Results for crystals of three elements: densities of states near the Fermi level

In the table below are the densities of states near the Fermi level of 10 crystals of three elements. These values were not taken from elsewhere but calculated by us with PBE in CP2K. The geometries entering these calculations come from an earlier relaxation with PBEsol. We list the mean atomic mass only for reference, since it follows from the chemical formula and not from the calculations.

```
crystal       structure  mean atomic mass (u)  DOS within 0.2 eV of the Fermi level (states/eV per atom)
Si6GeC3              Cm                  27.7                                                       0.12
Cd3Pt3Ge2          Pmm2                 133.5                                                       0.35
YPt2Si2          P4/nmm                 107.0                                                       0.49
TiWO5              Amm2                  44.5                                                       0.08
V6SiGe             Pm-3                  50.8                                                       1.40
ZnAlPd     half-Heusler                  66.3                                                       0.40
LiCdPt6          P4/mmm                 161.2                                                       0.70
Ru2WN3            P-6m2                  71.3                                                       0.72
VWO4              I-4m2                  49.8                                                       0.34
AlMoB3               Cm                  31.1                                                       0.07
```

- The highest density of states near the Fermi level in the table belongs to V6SiGe (1.40 states/eV per atom), and the lowest to AlMoB3 (0.07 states/eV per atom).
- The table suggests that a higher mean atomic mass goes, more often than not, with a higher density of states near the Fermi level.
- This tendency does not hold everywhere. Cd3Pt3Ge2 has a higher mean atomic mass than V6SiGe (133.5 u against 50.8 u), yet its density of states near the Fermi level of 0.35 states/eV per atom is lower than the 1.40 states/eV per atom of V6SiGe.